Calculated here with revPBE in GPAW: volume per atom, density and density of states near the Fermi level of 11 crystals with the fluorite structure, one row per crystal. The column for mean atomic mass is fixed by each formula and was not calculated.

```
crystal  volume per atom (Å³)  density (g/cm³)  mean atomic mass (u)  DOS within 0.2 eV of the Fermi level (states/eV per atom)
TiH2                    7.310            3.777                    17                                                       0.59
NbAl2                  20.665            3.934                    49                                                       1.12
VH2                     6.355            4.612                    18                                                       0.51
NiSi2                  13.668            4.652                    38                                                       0.31
CoSi2                  13.082            4.870                    38                                                       0.36
VO2                     9.169            5.007                    28                                                       0.71
TaAl2                  20.877            6.228                    78                                                       1.08
NbH2                    7.927            6.628                    32                                                       0.34
LuH2                   10.732            9.128                    59                                                       0.20
PtSn2                  23.706           10.099                   144                                                       0.36
NiPt2                  16.237           15.302                   150                                                       1.18
```

On the whole, volume per atom and mean atomic mass rise together. Where the volume per atom is larger, the mean atomic mass is mostly higher too. An exception is NiSi2 against LuH2. Its volume per atom is larger (13.668 Å³ against 10.732 Å³), yet its mean atomic mass is lower (38 u against 59 u). Averaged over the 4 crystals that contain hydrogen, the volume per atom is 8.081 Å³. The remaining crystals average 16.772 Å³.